### Density of states near the Fermi level and density for crystals that contain nickel

The table below gives the density of states near the Fermi level and density of 8 crystals that contain nickel, which I calculated with TM in VASP. I did not calculate the mean atomic mass. It follows from the chemical formula.

| crystal | structure | mean atomic mass (u) | DOS within 0.2 eV of the Fermi level (states/eV per atom) | density (g/cm³) |
|---|---|---|---|---|
| TiAl2Ni | P4/mmm | 40.1 | 0.49 | 4.9 |
| CoNi | CsCl type | 58.8 | 1.48 | 9.1 |
| CaNi2Ge2 | I4/mmm | 60.5 | 0.64 | 6.3 |
| NiCu3 | Cmmm | 62.3 | 0.53 | 9.4 |
| Fe2NiSn | F-43m | 72.3 | 0.52 | 9.1 |
| In3NiCu | P3m1 | 93.3 | 0.21 | 8.7 |
| InNiSb | half-Heusler | 98.4 | 0.36 | 8.4 |
| In3NiPd | P3m1 | 101.9 | 0.31 | 9.2 |

- The density of states near the Fermi level ranges from 0.21 states/eV per atom for In3NiCu to 1.48 states/eV per atom for CoNi.
- Crystals with a higher density of states near the Fermi level mostly have a lower mean atomic mass.
- CaNi2Ge2 and TiAl2Ni go against this: CaNi2Ge2 has the higher density of states near the Fermi level of the two (0.64 states/eV per atom against 0.49 states/eV per atom), yet its mean atomic mass is higher (60.5 u against 40.1 u).
- Among the 3 entries that contain indium, the density of states near the Fermi level averages 0.29 states/eV per atom. The remaining crystals average 0.73 states/eV per atom.